# Degree of spin polarisation near the Fermi level, density of states near the Fermi level and net spin moment per atom for a set of crystals that contain fluorine

Here are calculated values for 6 crystals that contain fluorine, covering degree of spin polarisation near the Fermi level, density of states near the Fermi level and net spin moment per atom, obtained with PW91 using GPAW. The geometries used here come from an earlier relaxation with PBEsol.

| crystal | structure | degree of spin polarisation (%) | DOS within 0.2 eV of the Fermi level (states/eV per atom) | net moment per atom (μB) |
|---|---|---|---|---|
| Rb2HgMoF6 | Fm-3m | 100.00 | 0.76 | 0.200 |
| Cs2CuF6 | Fm-3m | 99.99 | 0.59 | 0.111 |
| Ca2Fe2S2OF2 | I4/mmm | 26.97 | 0.45 | 0.678 |
| Sr2Fe2S2OF2 | I4/mmm | 15.27 | 0.45 | 0.750 |
| Fe3C2F | P-4m2 | 3.32 | 0.62 | 0.446 |
| BaMnSbF | P4/nmm | 1.07 | 0.64 | 0.895 |

On the whole, a higher degree of spin polarisation near the Fermi level goes along with a smaller net spin moment per atom in this set. The trend breaks for Rb2HgMoF6 relative to Cs2CuF6, where a higher degree of spin polarisation near the Fermi level (100.00 % rather than 99.99 %) comes with a net spin moment per atom that is larger, namely 0.200 μB rather than 0.111 μB. The net spin moment per atom is largest for BaMnSbF, at 0.895 μB, and smallest for Cs2CuF6, at 0.111 μB.